We calculated the minimum direct gaps of 14 crystals that contain copper. The calculations used r2SCAN0 and were run in VASP 6.6.1. All structures come from an earlier relaxation with PBE. The mean atomic mass is not a result of the calculations. It follows from the formula.

| crystal | structure | minimum direct gap (eV) | mean atomic mass (u) |
|---|---|---|---|
| CuI | wurtzite | 3.6 | 95.2 |
| CuBiS2 | I-42d | 2.1 | 84.2 |
| CuBr | wurtzite | 3.1 | 71.7 |
| TaNbCu2S6 | Pmc2_1 | 2.0 | 59.3 |
| Cu3TeS3Cl | R3m | 2.8 | 56.2 |
| NaCuSe | P4/nmm | 2.2 | 55.2 |
| CuCl | wurtzite | 3.3 | 49.5 |
| GaCuS2 | I-42d | 2.8 | 49.3 |
| GaInCu2O4 | P-3m1 | 3.8 | 47.0 |
| ScCuS2 | I-42d | 3.4 | 43.2 |
| CuF | wurtzite | 3.2 | 41.3 |
| AlCuS2 | I-42d | 4.0 | 38.7 |
| ScGaCu2O4 | P-3m1 | 4.5 | 38.2 |
| AlGaCu2O4 | P-3m1 | 5.0 | 36.0 |

AlGaCu2O4 has the largest minimum direct gap in the table, 5.0 eV. TaNbCu2S6 has the smallest, 2.0 eV. Crystals with a larger minimum direct gap mostly have a lower mean atomic mass. Compare CuI with GaCuS2. The minimum direct gap is 3.6 eV for CuI and 2.8 eV for GaCuS2. The mean atomic mass is 95.2 u for CuI and 49.3 u for GaCuS2, so it is higher for the crystal with the larger minimum direct gap. CuBr and NaCuSe also break the trend. CuBr has the larger minimum direct gap (3.1 eV against 2.2 eV), but its mean atomic mass is higher (71.7 u against 55.2 u). Of the crystals in the table, 3 contain oxygen. They average 4.4 eV in minimum direct gap. The remaining crystals average 3.0 eV. Consider the series CuF 3.2 eV, CuCl 3.3 eV, CuBr 3.1 eV, CuI 3.6 eV. One element moves down its group, but the minimum direct gap does not follow a single direction.